For 11 crystals of two elements, the table shows the band gap, density and shortest interatomic distance. These were obtained from PBE calculations in the unnamed plane-wave code.

```
crystal    structure  band gap (eV)  density (g/cm³)  shortest distance (Å)
SrF2        fluorite           6.78             4.15                   2.54
MgO        rock salt           4.46             3.48                   2.13
HfO2          P2_1/c           4.04             9.85                   2.05
MgTe        wurtzite           2.37             3.66                   2.82
MgTe     zinc blende           2.33             3.66                   2.82
AgI        rock salt           0.72             6.68                   3.08
BeBr2       fluorite           0.23             4.11                   2.81
YbSi2       fluorite           0.00             5.65                   2.80
ZrN        rock salt           0.00             7.20                   2.30
CoSi2          Fm-3m           0.00             4.96                   2.32
MnCl3      ReO3 type           0.00             2.50                   2.37
```

The shortest interatomic distance ranges from 2.05 Å for HfO2 to 3.08 Å for AgI. In this table, the shortest interatomic distance and the density show no clear relation. PBE usually gives band gaps that are smaller than measured.